Mean nearest-neighbour distance, lattice parameter c and density for a set of crystals with the hcp structure

Below are 11 crystals with the hcp structure with their mean nearest-neighbour distance, lattice parameter c and density, as calculated using VASP with LAK.

```
crystal	mean nearest-neighbour distance (Å)	c (Å)	density (g/cm³)
Al	2.819	4.62	2.817
Be	2.210	3.56	1.889
Ir	2.741	4.46	21.706
Ru	2.677	4.32	11.933
Mg	3.149	5.13	1.810
Au	2.987	5.00	16.941
Os	2.690	4.34	22.125
Cu	2.584	4.22	8.635
W	2.761	5.03	18.384
Tc	2.739	4.45	11.014
Re	2.763	4.50	20.621
```

The largest mean nearest-neighbour distance in the table belongs to Mg (3.149 Å), the smallest to Be (2.210 Å). Crystals with a larger lattice parameter c mostly have a larger mean nearest-neighbour distance as well, though not in every case. Compare W with Al. The lattice parameter c of W is larger (5.03 Å against 4.62 Å), yet its mean nearest-neighbour distance (2.761 Å) is smaller than that of Al (2.819 Å).